Here we look at 9 crystals that contain cadmium. Their volume per atom, effective hole mass and effective electron mass, as listed below, are results of calculations with r2SCAN+D3(BJ), performed in the unnamed plane-wave code. We should point out that the mean atomic mass is simply obtained from the formula and was not calculated.

\begin{tabular}{lrrrrr}
\hline
crystal & structure & volume per atom (Å³) & hole mass (mₑ) & mean atomic mass (u) & electron mass (mₑ) \\
\hline
CdSnO2 & P2\_1/m & 16.77 & 0.880 & 65.8 & 0.403 \\
Cs4CdAsP & R3m & 45.91 & 1.292 & 107.1 & 0.299 \\
Rb4CdAsP & R3m & 40.78 & 2.029 & 80.0 & 0.271 \\
TiCd2SiO6 & Fm-3m & 10.05 & 1.369 & 39.7 & 0.249 \\
Zn4Cd4SeS7 & P3m1 & 22.45 & 0.470 & 63.4 & 0.177 \\
ZnGa2CdCu2S6 & P1 & 19.47 & 0.493 & 53.1 & 0.169 \\
CdS & zinc blende & 25.00 & 0.352 & 72.2 & 0.155 \\
Cd4Te2SeS & P3m1 & 30.48 & 0.258 & 102.0 & 0.102 \\
CdSe & zinc blende & 28.38 & 0.234 & 95.7 & 0.096 \\
\hline
\end{tabular}

In most cases, a crystal whose effective hole mass is larger also has an effective electron mass that is larger. The trend does not hold for Rb4CdAsP and CdSnO2. Although the effective hole mass of Rb4CdAsP is larger (2.029 mₑ compared with 0.880 mₑ), its effective electron mass of 0.271 mₑ is smaller than the 0.403 mₑ of CdSnO2. Of the crystals in the table, Rb4CdAsP has the largest effective hole mass, 2.029 mₑ, and CdSe has the smallest, 0.234 mₑ.